### Crystals of three elements, band gaps

For 13 crystals of three elements, we calculated the band gaps with G0W0@PBE, using VASP. The results are collected in the following table. The structures used here come from an earlier relaxation with PBE. The mean atomic mass in the table is not a calculated result. It follows directly from the formula.

| crystal | structure | mean atomic mass (u) | band gap (eV) |
|---|---|---|---|
| Li2ClF | P4/mmm | 17.1 | 9.8 |
| InPS4 | I-4 | 45.7 | 3.6 |
| GaCuO2 | P6_3/mmc | 41.3 | 1.9 |
| Al3AsP2 | P3m1 | 36.3 | 2.3 |
| SrCaF4 | P4/mmm | 33.9 | 10.0 |
| CaHF | half-Heusler | 20.0 | 8.0 |
| AlB2N3 | Cm | 15.1 | 4.2 |
| LiTaO3 | cubic perovskite | 47.2 | 3.5 |
| LiPSe2 | Cc | 49.0 | 1.6 |
| YNbO4 | P-4m2 | 41.0 | 2.9 |
| TaGaC2 | P6_3mc | 68.7 | 0.9 |
| Ga4As3P | P3m1 | 66.8 | 1.2 |
| ScAl3N4 | Pm-3m | 22.7 | 3.6 |

The band gap is largest for SrCaF4 (10.0 eV) and smallest for TaGaC2 (0.9 eV). Crystals with a larger band gap mostly have a lower mean atomic mass. InPS4 and Al3AsP2 go against this tendency. With a band gap of 3.6 eV, InPS4 is above Al3AsP2 (2.3 eV), while the mean atomic mass of InPS4, 45.7 u, is higher than that of Al3AsP2, 36.3 u. The 3 crystals that contain fluorine have a mean band gap of 9.3 eV, while the others average 2.6 eV.